Calculated volume per atom, density and density of states near the Fermi level for crystals of space group P-6m2

This table covers 9 crystals of space group P-6m2. It shows volume per atom, density and density of states near the Fermi level. These were computed with PBE, using VASP. The mean atomic mass is not a calculated result. It follows from the formula.

```
crystal    volume per atom (Å³)  density (g/cm³)  mean atomic mass (u)  DOS within 0.2 eV of the Fermi level (states/eV per atom)
BaNa9                     40.01             1.43                    34                                                       0.62
Ti6PdIr                   16.22             7.50                    73                                                       1.47
Nb3VN4                    10.40             7.70                    48                                                       0.15
Ta2NbP3                   15.96             9.50                    91                                                       0.17
CuAuSn2                   21.54             9.60                   124                                                       0.36
TiTaCo6                   11.74            10.29                    73                                                       1.21
Mn6NiIr                   11.24            10.72                    73                                                       0.83
Ta4AlInC2                 15.12            12.21                   111                                                       0.40
Cr2W3N5                    9.59            12.57                    73                                                       0.67
```

The highest density of states near the Fermi level in the table belongs to Ti6PdIr. The lowest belongs to Nb3VN4. In this table, mean atomic mass and density of states near the Fermi level show no clear relation.